Calculations with PBEsol in Quantum ESPRESSO gave the electron affinity and band gap of 7 films that contain oxygen, which are listed in the table. Structure relaxation had been done earlier with r2SCAN.

| crystal | crystal structure | film | electron affinity (eV) | band gap (eV) |
|---|---|---|---|---|
| HfSiO4(010) | Cmmm | 16.4 Å | 5.5 | 1.51 |
| TiO2(010) | Pbcn | 8.4 Å | 4.5 | 2.63 |
| SiO2(110) | C222_1 | 8.8 Å | 4.3 | 2.79 |
| NaNO2(110) | Imm2 | 15.2 Å | 3.3 | 2.34 |
| Al2O3(100) | C2/m | 11.6 Å | 2.5 | 4.45 |
| NaCNO(11-20) | R3m | 3.5 Å | 1.6 | 4.98 |
| Li2O(111) | antifluorite | 10.5 Å | 0.9 | 3.01 |

In general, the electron affinity was smaller where the band gap was larger. TiO2(010) (band gap 2.63 eV, electron affinity 4.5 eV) and NaNO2(110) (band gap 2.34 eV, electron affinity 3.3 eV) did not fit: the crystal with the larger band gap had the larger electron affinity.